**Table of maximum zone-centre phonon frequency without LO shift, effective hole mass, effective electron mass and minimum optical phonon frequency for crystals that contain molybdenum**

The following table gives calculated values of maximum zone-centre phonon frequency without LO shift, effective hole mass, effective electron mass and minimum optical phonon frequency for 8 crystals that contain molybdenum. All calculations used LDA and were run in CP2K.

| crystal | max. phonon at Γ, no LO shift (cm⁻¹) | hole mass (mₑ) | electron mass (mₑ) | min. optical phonon at Γ (cm⁻¹) |
|---|---|---|---|---|
| CrMoSe4 (P-6m2) | 404 | 1.316 | 1.33 | 27.4 |
| MoTe2 (P6_3/mmc) | 292 | 1.201 | 0.48 | 26.0 |
| MoTeSe (P6_3mc) | 325 | 0.968 | 0.51 | 27.0 |
| Mo2TeSeS2 (P3m1) | 438 | 0.885 | 0.55 | 31.5 |
| MoSe2 (P6_3/mmc) | 356 | 0.865 | 0.52 | 27.2 |
| MoSeS (P6_3mc) | 447 | 0.755 | 0.53 | 31.8 |
| MoS2 (P6_3/mmc) | 478 | 0.663 | 0.55 | 37.1 |
| MoS2 (R3m) | 471 | 0.637 | 0.59 | 294.7 |

At one end of the effective hole mass range stands CrMoSe4 with 1.316 mₑ. At the other end stands MoS2 (R3m) with 0.637 mₑ. As a rule, though not without exception, a crystal with a larger effective hole mass has a lower minimum optical phonon frequency. Compare CrMoSe4 and MoTeSe: the effective hole mass is 1.316 mₑ for CrMoSe4 and 0.968 mₑ for MoTeSe, so CrMoSe4 has the larger effective hole mass. Its minimum optical phonon frequency, however, is higher: 27.4 cm⁻¹ against 27.0 cm⁻¹. In the series MoS2 (P6_3/mmc) 0.663 mₑ, MoSe2 0.865 mₑ, MoTe2 1.201 mₑ, one element moves down a group of the periodic table, and the effective hole mass rises at each step. Split the table into the 4 crystals that contain sulfur and the rest. The mean effective hole mass is 0.735 mₑ for the first group and 1.087 mₑ for the second.